**The distance to the site's neighbours and change in volume per atom of point defects in crystals that contain oxygen**

Using the unnamed code with r2SCAN, the distance to the site's neighbours and change in volume per atom were calculated for 6 point defects in crystals that contain oxygen, and the table below gives the values.

```
crystal,crystal structure,defect,mean distance to neighbours (Å),change in volume (%)
Ga3InCu4O8,P2/m,"Si-doped, cell of 32 atoms",1.847,-0.339
HfZn2SnO6,R3,"Sb-doped, cell of 40 atoms",2.110,0.789
SiGeO4,C222_1,"N-doped, cell of 24 atoms",1.770,0.809
Ga2O3,C2/m,"Ta-doped, cell of 40 atoms",1.954,1.786
CaGe2O5,Pbam,"Se-doped, cell of 32 atoms",2.297,6.122
NbInO4,P2/c,"P-doped, cell of 24 atoms",2.398,7.097
```

In most cases, a crystal with a larger distance to the site's neighbours also has a larger change in volume per atom. Compared with N-doped SiGeO4, Si-doped Ga3InCu4O8 has the larger distance to the site's neighbours (1.847 Å against 1.770 Å). Even so, its change in volume per atom is smaller: −0.339 % against 0.809 %. The distance to the site's neighbours spans from 1.770 Å for N-doped SiGeO4 up to 2.398 Å for P-doped NbInO4.